Debye temperatures of crystals of space group Pm: calculated values

The following table presents the Debye temperatures of 9 crystals of space group Pm, as calculated with PET-OMat-S using UPET. The mean atomic mass follows from the formula of each compound and is included for reference, not as a calculated result.

| crystal | mean atomic mass (u) | elastic Debye temperature (K) |
|---|---|---|
| Si2Ge3SnN8 | 36.06 | 557.3 |
| Zr2TiNiSi4 | 50.17 | 424.9 |
| Ti3Ni4Si | 50.81 | 411.5 |
| HfTa2WSi4 | 104.57 | 391.2 |
| VCoPt2Si4 | 76.55 | 370.6 |
| Zn3Ni3Ge2 | 64.68 | 281.8 |
| Zn6Cd2TeSeS6 | 63.50 | 272.0 |
| Mg2Zn2CdTe5 | 92.98 | 189.3 |
| Cs7K5In2As6 | 90.25 | 108.0 |

The highest Debye temperature in the table belongs to Si2Ge3SnN8, with 557.3 K. The lowest Debye temperature is that of Cs7K5In2As6, with 108.0 K. A higher mean atomic mass is, for the most part, accompanied by a lower Debye temperature. One deviation concerns HfTa2WSi4 and Zn6Cd2TeSeS6. The mean atomic mass is higher for HfTa2WSi4, at 104.57 u against 63.50 u, but the Debye temperature of HfTa2WSi4, 391.2 K, is higher than that of Zn6Cd2TeSeS6, 272.0 K. A comparison of averages gives a mean Debye temperature of 431.1 K for the 5 crystals that contain silicon, against 212.8 K for all other entries.